The following density, band gap and volume per atom of 8 crystals of space group P-3m1 that contain tellurium come from calculations I ran in the unnamed code with PBE. The mean atomic mass needs no calculation. I derived it from the formula of each crystal.

| crystal | mean atomic mass (u) | density (g/cm³) | band gap (eV) | volume per atom (Å³) |
|---|---|---|---|---|
| Bi2Te3 | 160 | 7.02 | 0.62 | 37.9 |
| Pb3TeSe2 | 151 | 7.89 | 0.57 | 31.8 |
| SiBi2Te5 | 136 | 6.87 | 0.00 | 32.8 |
| GeSb4Te7 | 121 | 6.08 | 0.37 | 33.1 |
| Zr2Pd2Te3 | 111 | 7.83 | 0.00 | 23.6 |
| SiSbTe2 | 101 | 6.18 | 0.00 | 27.2 |
| RbNa3Te2 | 68 | 3.30 | 1.69 | 34.4 |
| Be5Te2 | 43 | 4.01 | 0.00 | 17.8 |

As a rule, a larger volume per atom goes with a larger band gap in this table, with some exceptions. Bi2Te3 and RbNa3Te2 go against this: Bi2Te3 has the larger volume per atom of the two (37.9 Å³ against 34.4 Å³), yet its band gap is smaller (0.62 eV against 1.69 eV).